The table below lists the mean nearest-neighbour distance and band gap of 12 crystals that contain aluminium, all calculated with PBE in ABINIT.

| crystal | structure | mean nearest-neighbour distance (Å) | band gap (eV) |
|---|---|---|---|
| Y2AlGaO6 | R-3 | 1.9810 | 4.79 |
| LuScAl2O6 | P-3m1 | 1.9343 | 3.88 |
| Al3InN4 | Cm | 1.9337 | 2.16 |
| SrTiAl2O6 | I-42m | 1.9712 | 1.40 |
| Li3AlGa2O6 | P31m | 1.8100 | 1.08 |
| InAlN2 | P-4m2 | 1.9929 | 1.06 |
| Al2GaSb3 | P3m1 | 2.6924 | 0.38 |
| Al3Mo | I4/mmm | 2.6904 | 0.00 |
| AlW4C3 | P6_3/mmc | 2.2254 | 0.00 |
| AlNiCu | P3m1 | 2.4893 | 0.00 |
| AlSb | Immm | 2.8591 | 0.00 |
| AlSb | Pmmn | 2.8689 | 0.00 |

At one end of the range stands AlSb (Pmmn), whose mean nearest-neighbour distance of 2.8689 Å is the largest in the table, and at the other end Li3AlGa2O6, with 1.8100 Å. There is a general tendency for the mean nearest-neighbour distance to be smaller in crystals whose band gap is larger. The tendency does not hold for every pair. Y2AlGaO6 has the larger band gap (4.79 eV against 1.08 eV for Li3AlGa2O6), yet its mean nearest-neighbour distance of 1.9810 Å is larger than that of Li3AlGa2O6, at 1.8100 Å.

Band gaps calculated with PBE are usually smaller than measured ones.